**Computed shear modulus, elastic constant C12 and elastic constant C11 of crystals that contain nickel**

The following table gives the shear modulus, elastic constant C12 and elastic constant C11 of 18 crystals that contain nickel. The values are results of PET-OMat-S calculations carried out in UPET. The mean atomic mass is not a calculated result. It follows directly from the chemical formula.

```
crystal       structure  shear modulus (GPa)  C12 (GPa)  C11 (GPa)  mean atomic mass (u)
Ni4PdPt2            R3m                 77.9     155.82     337.79                 104.5
Mn2Co3Ni2          I4mm                 95.5     −26.39     257.75                  57.7
Ni2HgSn           P-6m2                 45.2      85.42     159.16                 109.2
Ni3Pt        Cu3Au type                 89.0     168.11     284.32                  92.8
Co2NiRu           P-6m2                100.9     135.69     346.99                  69.4
Ni3Au5             P4mm                 26.4     140.74     166.30                 145.1
MnFe4Ni2           R-3m                 48.2     113.14     261.00                  56.5
Co3Ni2Ir          P-3m1                108.7     157.38     407.48                  81.1
MnNi3Pt4           P4mm                 75.6     156.07     255.63                 126.4
InNi2Cu           P-6m2                 41.5      99.34     175.11                  73.9
Co6NiPt           P-6m2                 93.0      98.51     284.63                  75.9
CoNi2Cu            P3m1                 75.5     149.40     309.69                  60.0
Ti2NiMo          P4/mmm                 39.9     155.15     235.83                  62.6
NiIr             P4/mmm                124.1     176.39     439.95                 125.5
Fe2CoNi5         P4/mmm                 95.3      53.08     352.11                  58.0
Zn3Ni3AuPt        P-4m2                 48.1     137.92     196.75                  95.5
NiSi          CsCl type                 10.5     171.34     172.00                  43.4
Ni2Cu3AgSn2         R3m                 18.3     103.79     175.09                  81.7
```

Sorting the table by shear modulus shows the elastic constant C11 increasing for the most part. The tendency fails for Mn2Co3Ni2 relative to Ni4PdPt2: the shear modulus is higher for Mn2Co3Ni2 (95.5 GPa, as against 77.9 GPa), whereas the elastic constant C11 is lower (257.75 GPa, as against 337.79 GPa). The same holds for Ni2HgSn relative to Ni2Cu3AgSn2. Its shear modulus is higher (45.2 GPa against 18.3 GPa), while its elastic constant C11 is lower (159.16 GPa against 175.09 GPa). Of the crystals in the table, NiIr has the highest shear modulus, at 124.1 GPa, and NiSi the lowest, at 10.5 GPa.